The density and lattice parameter a of 9 crystals of space group Pm-3n were calculated with PBE. The program was Quantum ESPRESSO 7.5. The results are in the table.

```
crystal	density (g/cm³)	a (Å)
V3Ga	6.7	4.7859
V3Rh	7.8	4.7740
V3Ge	6.9	4.7608
Nb3Os	11.3	5.1598
Nb3Ge	8.5	5.1584
Ta3Ge	14.8	5.1715
LaPd3Se4	7.1	7.1248
ZnO	4.5	5.6641
V3Ir	10.5	4.7817
```

The lattice parameter a and the density show no clear relation in this table.